# Table of computed electron affinity, ionisation energy and minimum direct gap for films that contain aluminium

The following table presents the electron affinity, ionisation energy and minimum direct gap of 8 films that contain aluminium, as calculated with r2SCAN+D3(BJ) using VASP. Prior to these calculations, the structures were relaxed with r2SCAN.

```
crystal          crystal structure    film  electron affinity (eV)  ionisation energy (eV)  minimum direct gap (eV)
AlInSbP(11-20)                 R3m   6.4 Å                    4.64                   5.310                     0.76
NaAlSi(100)                 P4/nmm  12.3 Å                    3.27                   3.440                     0.24
AlAs(110)              zinc blende  10.0 Å                    4.45                   5.617                     1.61
AlGa2As3(11-20)               P3m1  10.0 Å                    4.23                   5.320                     1.49
AlN(10-10)                wurtzite  16.3 Å                    2.55                   5.802                     3.38
AlInP2(100)                  P-4m2  18.0 Å                    4.16                   5.545                     1.85
Al3SbPN(010)                    Cm   5.4 Å                    4.53                   5.181                     0.79
AlGaSbAs(11-20)                R3m   8.3 Å                    4.02                   5.146                     1.39
```

The minimum direct gap and the ionisation energy vary largely in the same direction: a larger minimum direct gap usually coincides with a higher ionisation energy. A counterexample is provided by AlGaSbAs(11-20) and AlInSbP(11-20). With a minimum direct gap of 1.39 eV, AlGaSbAs(11-20) exceeds the 0.76 eV of AlInSbP(11-20) in this respect, yet its ionisation energy is lower: 5.146 eV, as opposed to 5.310 eV for AlInSbP(11-20). Among the crystals in the table, AlN(10-10) has the largest minimum direct gap, at 3.38 eV, and NaAlSi(100) has the smallest minimum direct gap, at 0.24 eV.